### Calculated defect formation energy, outward shift of the neighbours and gap between filled and empty levels of point defects in crystals that contain yttrium

Calculated values of the defect formation energy, outward shift of the neighbours and gap between filled and empty levels are reported here for 8 point defects in crystals that contain yttrium. All calculations used PBEsol as implemented in VASP 6.6.1.

| crystal | crystal structure | defect | defect formation energy (eV) | mean outward shift of neighbours (Å) | gap between filled and empty levels (eV) |
|---|---|---|---|---|---|
| YGa3N4 | P-43m | Ga-on-Y antisite, cell of 32 atoms | 0.932 | −0.206 | 1.286 |
| YScAlN3 | P3m1 | Al-on-Y antisite, cell of 24 atoms | 1.475 | −0.111 | 0.608 |
| YNiSb | half-Heusler | Sb vacancy, cell of 23 atoms | 4.510 | 0.153 | 0.000 |
| LiYS2 | R-3m | S vacancy, cell of 27 atoms | 4.591 | 0.064 | 0.000 |
| Y2ScInN4 | R3m | Y vacancy (site 1 of 2), cell of 31 atoms | 8.810 | 0.157 | 0.000 |
| Y2GaN3 | P3m1 | Y vacancy (site 1 of 4), cell of 35 atoms | 9.919 | 0.427 | 0.000 |
| YTaSi2O8 | I-4m2 | Si vacancy (site 2 of 2), cell of 35 atoms | 10.992 | −0.257 | 2.011 |
| YNbO4 | P2/c | Y vacancy, cell of 23 atoms | 14.774 | 0.166 | 0.048 |

In general, the gap between filled and empty levels is smaller where the outward shift of the neighbours is larger, although the trend is not strict. The tendency does not hold for the Y vacancy in YNbO4 compared with the S vacancy in LiYS2. Although the outward shift of the neighbours of the Y vacancy in YNbO4 is larger, 0.166 Å as opposed to 0.064 Å, its gap between filled and empty levels of 0.048 eV is larger than the 0.000 eV of the S vacancy in LiYS2.